## Mean nearest-neighbour distance, formation energy and density of crystals of space group Imm2 that contain tin

For 8 crystals of space group Imm2 that contain tin the calculated mean nearest-neighbour distance, formation energy and density are given below. The calculations used LAK and were run in VASP 6.6.1.

```
crystal     mean nearest-neighbour distance (Å)  formation energy (eV/atom)  density (g/cm³)
HfSiGeSnO8                                1.861                       -2.55             6.87
Si3Ge5Sn2                                 2.487                        0.08             4.52
Si2Sn                                     2.458                        0.16             3.81
Si4Ge3Sn3                                 2.524                        0.15             4.37
Si2GeSnC2                                 2.034                        0.44             4.85
Ge3Sn3Pb4                                 2.828                        0.13             6.34
TiSnPb2O6                                 2.066                       -2.21             8.39
SiGeSn2O8                                 1.862                       -2.09             6.14
```

- There is a tendency for the density to go down as the formation energy goes up, with some exceptions.
- The tendency does not hold for Si2GeSnC2 and Si4Ge3Sn3. Although Si2GeSnC2 has the higher formation energy, 0.44 eV/atom compared with 0.15 eV/atom, its density of 4.85 g/cm³ is higher than the 4.37 g/cm³ of Si4Ge3Sn3.
- Of all entries, Si2GeSnC2 shows the highest formation energy (0.44 eV/atom) and HfSiGeSnO8 the lowest (-2.55 eV/atom).

Some of these crystals exist only on paper, and calculations of this kind cannot show whether all of them can be made.